Calculated Young's modulus, bulk modulus, formation energy and elastic constant C44 of crystals of space group P3m1

Listed below are 6 crystals of space group P3m1 with their Young's modulus, bulk modulus, formation energy and elastic constant C44, all calculated with PET-OMAD-S using UPET.

```
crystal     Young's modulus (GPa)  bulk modulus (GPa)  formation energy (eV/atom)  C44 (GPa)
Hg3SeS2                     38.34                54.4                       −0.19         12
Zn7CdTe2S6                  69.79                63.9                       −0.64         22
Ga3Sb2As                    74.16                52.1                       −0.16         25
AlGaInAs3                   78.24                59.7                       −0.29         26
HfTaNb2C2                  190.38               181.7                       −0.60         47
HfTi2CN2                   409.24               249.5                       −1.63        191
```

Sorted by the Young's modulus, the crystals appear in exactly the same order as sorted by the elastic constant C44. Of all entries, HfTi2CN2 has the highest elastic constant C44 (191 GPa) and Hg3SeS2 the lowest elastic constant C44 (12 GPa). These results do not establish that every crystal listed can be synthesised. Some of the crystals are known only from calculations.